The table lists the density and lattice parameter c of 7 crystals of space group R-3m that contain oxygen, calculated with PBEsol+U in Quantum ESPRESSO 7.5.

| crystal | density (g/cm³) | c (Å) |
|---|---|---|
| CuScO2 | 4.6 | 17.08 |
| LiScO2 | 2.8 | 16.91 |
| ScAuO2 | 8.4 | 18.19 |
| ScAgO2 | 5.7 | 18.45 |
| InCuO2 | 6.4 | 17.42 |
| LiCrO2 | 4.3 | 14.28 |
| GaCuO2 | 6.2 | 17.23 |

No crystal here exceeds ScAuO2 in density, and none falls below LiScO2. In most cases, where the lattice parameter c is larger, the density is higher too. ScAgO2 and InCuO2 go against this tendency: ScAgO2 has the larger lattice parameter c of the two (18.45 Å against 17.42 Å), yet its density, 5.7 g/cm³, is lower than that of InCuO2, 6.4 g/cm³.